# Calculated formation energy and density of crystals of space group R-3m that contain sulfur

Calculations with PET-OMat-S, carried out in UPET, provided the formation energy and density of the 13 crystals of space group R-3m that contain sulfur given in the table. The column for the mean atomic mass contains no calculated results, since this quantity is determined by the formula.

<table>
<tr><th>crystal</th><th>formation energy (eV/atom)</th><th>mean atomic mass (u)</th><th>density (g/cm³)</th></tr>
<tr><td>Pb5Se2S3</td><td>-0.56</td><td>129.0</td><td>7.6</td></tr>
<tr><td>In2Ni3S2</td><td>-0.42</td><td>67.1</td><td>6.8</td></tr>
<tr><td>InTlS2</td><td>-0.53</td><td>95.8</td><td>6.4</td></tr>
<tr><td>AgSbS2</td><td>-0.14</td><td>73.4</td><td>5.7</td></tr>
<tr><td>Sn5Se3S2</td><td>-0.43</td><td>89.5</td><td>5.6</td></tr>
<tr><td>Zn2SeS</td><td>-0.44</td><td>60.4</td><td>5.6</td></tr>
<tr><td>LiBiS2</td><td>-0.74</td><td>70.0</td><td>5.4</td></tr>
<tr><td>NaBiS2</td><td>-0.75</td><td>74.0</td><td>5.0</td></tr>
<tr><td>PtSn3S8</td><td>-0.40</td><td>67.3</td><td>4.7</td></tr>
<tr><td>KBiS2</td><td>-0.80</td><td>78.0</td><td>4.7</td></tr>
<tr><td>NaDyS2</td><td>-1.86</td><td>62.4</td><td>4.5</td></tr>
<tr><td>Sr2TeS</td><td>-1.91</td><td>83.7</td><td>4.3</td></tr>
<tr><td>Zn2Cr3AlS8</td><td>-0.84</td><td>40.7</td><td>3.7</td></tr>
</table>

The density ranges from 3.7 g/cm³ for Zn2Cr3AlS8 to 7.6 g/cm³ for Pb5Se2S3. The formation energies and densities in the table are broadly correlated: crystals with a higher formation energy mostly show a higher density. This trend is not followed by PtSn3S8 and Pb5Se2S3. For PtSn3S8, the formation energy is -0.40 eV/atom and the density is 4.7 g/cm³, while for Pb5Se2S3 they are -0.56 eV/atom and 7.6 g/cm³. Thus the formation energy of PtSn3S8 is higher, but its density is lower. When the crystals are divided according to whether they contain selenium, the mean density is 6.3 g/cm³ for the 3 that do and 5.1 g/cm³ for those that do not.